Calculations with rev-vdW-DF2 in Quantum ESPRESSO give the layer spacing and mean nearest-neighbour distance of 9 sheets that contain phosphorus, collected in the table below.

| crystal | form | layer spacing (Å) | mean nearest-neighbour distance (Å) |
|---|---|---|---|
| GePbPBr | 2 layers | 11.5431 | 2.648 |
| Ge2PBr | 2 layers | 11.0487 | 2.499 |
| Ti2PTe2 | 2 layers | 9.6004 | 2.598 |
| SrPbPI | parallel, Pb over Sr | 8.5343 | 2.994 |
| PbPTe3 | 2 layers | 7.1740 | 2.611 |
| AgBiP2Se6 | 2 layers | 6.7259 | 2.350 |
| CdPSe3 | 2 layers | 6.7123 | 2.340 |
| GeP | 2 layers | 6.3306 | 2.364 |
| BP | parallel, B over a hollow | 3.6441 | 1.854 |

As a rule, mean nearest-neighbour distance and layer spacing rise together in this table. SrPbPI and Ge2PBr go against this tendency. SrPbPI has the larger mean nearest-neighbour distance (2.994 Å against 2.499 Å), yet its layer spacing is smaller than that of Ge2PBr: 8.5343 Å compared with 11.0487 Å. Among the 3 crystals that contain germanium, the mean layer spacing is 9.6408 Å. For all the others it is 7.0652 Å.